### Defect formation energy and maximum shift of a host atom in point defects in crystals that contain rhenium, calculated values

The table lists defect formation energy and maximum shift of a host atom for 17 point defects in crystals that contain rhenium. All values were calculated with PET-OMAD-S in UPET.

```json
[
  {"crystal": "Re2C", "crystal structure": "P6_3/mmc", "defect": "Re vacancy, cell of 23 atoms", "defect formation energy (eV)": 4.463, "max. shift of a host atom (Å)": 0.1},
  {"crystal": "ReMo3", "crystal structure": "P4/mmm", "defect": "Mo vacancy (next to 8 Mo), cell of 31 atoms", "defect formation energy (eV)": 2.355, "max. shift of a host atom (Å)": 0.0},
  {"crystal": "Na2Re2AsP", "crystal structure": "P4mm", "defect": "Re vacancy, +3% biaxial strain in the (001) plane, cell of 23 atoms", "defect formation energy (eV)": 0.090, "max. shift of a host atom (Å)": 0.2},
  {"crystal": "TaReTe2S2", "crystal structure": "Imm2", "defect": "S-on-Re antisite, cell of 24 atoms", "defect formation energy (eV)": 2.225, "max. shift of a host atom (Å)": 0.3},
  {"crystal": "Re3MoTe4S4", "crystal structure": "R3m", "defect": "Re interstitial, cell of 49 atoms", "defect formation energy (eV)": 3.946, "max. shift of a host atom (Å)": 1.3},
  {"crystal": "NbReSi", "crystal structure": "P-62m", "defect": "Si vacancy (6-fold site), cell of 26 atoms", "defect formation energy (eV)": 1.921, "max. shift of a host atom (Å)": 0.1},
  {"crystal": "Re", "crystal structure": "hcp", "defect": "H interstitial, cell of 49 atoms", "defect formation energy (eV)": 0.071, "max. shift of a host atom (Å)": 0.0},
  {"crystal": "Re3As2S3", "crystal structure": "P-62m", "defect": "Re vacancy, cell of 23 atoms", "defect formation energy (eV)": -0.750, "max. shift of a host atom (Å)": 0.2},
  {"crystal": "Re7B3", "crystal structure": "P6_3mc", "defect": "B vacancy, cell of 39 atoms", "defect formation energy (eV)": 1.319, "max. shift of a host atom (Å)": 0.1},
  {"crystal": "ReMoTe2S2", "crystal structure": "Imm2", "defect": "Re interstitial, cell of 25 atoms", "defect formation energy (eV)": 3.541, "max. shift of a host atom (Å)": 1.0},
  {"crystal": "NbReMoS6", "crystal structure": "–", "defect": "S vacancy (next to 2 Nb and 1 Re), sheet, cell of 26 atoms", "defect formation energy (eV)": 2.319, "max. shift of a host atom (Å)": 0.1},
  {"crystal": "ReW3", "crystal structure": "Pm-3n", "defect": "Re vacancy, cell of 31 atoms", "defect formation energy (eV)": 3.913, "max. shift of a host atom (Å)": 0.0},
  {"crystal": "TaRe", "crystal structure": "Cmmm", "defect": "Ta vacancy, cell of 31 atoms", "defect formation energy (eV)": 2.846, "max. shift of a host atom (Å)": 0.1},
  {"crystal": "HfReSi", "crystal structure": "P-62m", "defect": "Hf vacancy, cell of 26 atoms", "defect formation energy (eV)": 4.646, "max. shift of a host atom (Å)": 0.2},
  {"crystal": "Hf9Re4O3", "crystal structure": "P6_3/mmc", "defect": "Hf-on-Re antisite (next to 6 Hf and 6 Re), cell of 32 atoms", "defect formation energy (eV)": 0.590, "max. shift of a host atom (Å)": 0.0},
  {"crystal": "ReWO6", "crystal structure": "P4/mmm", "defect": "W vacancy, cell of 31 atoms", "defect formation energy (eV)": 14.905, "max. shift of a host atom (Å)": 0.1},
  {"crystal": "ReMo", "crystal structure": "R-3m", "defect": "Mo vacancy, cell of 31 atoms", "defect formation energy (eV)": 2.561, "max. shift of a host atom (Å)": 0.1}
]
```

Defect formation energy ranges from -0.750 eV for the Re vacancy in Re3As2S3 to 14.905 eV for the W vacancy in ReWO6. Sorting by maximum shift of a host atom does not put the defect formation energy in any clear order. The defects are neutral. Their energies are for atoms exchanged with the pure elements.